Crystals of space group Imm2, calculated effective hole mass and band gap

Calculations with r2SCAN in VASP were carried out for 13 crystals of space group Imm2. The table lists the resulting effective hole mass and band gap.

| crystal | hole mass (mₑ) | band gap (eV) |
|---|---|---|
| TiSi2GeO8 | 1.443 | 2.3 |
| BaGe6N8 | 1.296 | 3.4 |
| MgSc2PbO6 | 1.208 | 0.9 |
| Ba3In2S3O3 | 1.087 | 1.0 |
| Be8S7O | 0.767 | 3.2 |
| Ta3N5 | 0.604 | 1.7 |
| Si4SnC5 | 0.577 | 1.2 |
| Cd5Se4S | 0.255 | 1.1 |
| B5SbAs2P2 | 0.245 | 0.6 |
| B3Sb2As | 0.206 | 0.8 |
| Cd4HgSe5 | 0.202 | 0.6 |
| In2BP3 | 0.191 | 0.5 |
| AlGaInAs3 | 0.157 | 1.0 |

- The band gap ranged from 0.5 eV for In2BP3 to 3.4 eV for BaGe6N8.
- In most cases, the crystals with the larger effective hole mass also showed the larger band gap.
- Against the tendency, MgSc2PbO6 shows a larger effective hole mass than Si4SnC5 (1.208 mₑ vs. 0.577 mₑ), while its band gap is smaller (0.9 eV vs. 1.2 eV).
- Of the entries, 3 contain boron. Their mean band gap was 0.6 eV, against 1.6 eV for the others.